The table lists the ionisation energy and band gap of 9 films that contain gallium. All values were calculated with PBE+D3(BJ) in VASP 6.6.1. These calculations start from structures relaxed with PBE.

```
crystal,crystal structure,film,ionisation energy (eV),band gap (eV)
AlGaPN(11-20),R3m,8.7 Å,4.64,0.3
Ga3SbAs2(010),Imm2,18.8 Å,4.56,0.3
GaSb(110),zinc blende,13.2 Å,4.48,0.4
Ga3Sb2As(100),Imm2,8.6 Å,4.67,0.7
AlGa2As3(11-20),P3m1,10.2 Å,5.05,0.8
GaInAs2(11-20),R3m,8.4 Å,4.94,0.9
Al2GaInP4(010),Cm,9.9 Å,5.50,1.1
GaN(10-10),wurtzite,11.2 Å,5.67,1.5
Ga2O3(0001),R-3c,9.1 Å,6.85,2.6
```

As a rule, a higher ionisation energy goes with a larger band gap in this table. The tendency does not hold for AlGaPN(11-20) and GaSb(110). The ionisation energy of AlGaPN(11-20) is 4.64 eV, that of GaSb(110) is 4.48 eV. The band gap of AlGaPN(11-20) is 0.3 eV, that of GaSb(110) is 0.4 eV, so it is smaller for AlGaPN(11-20).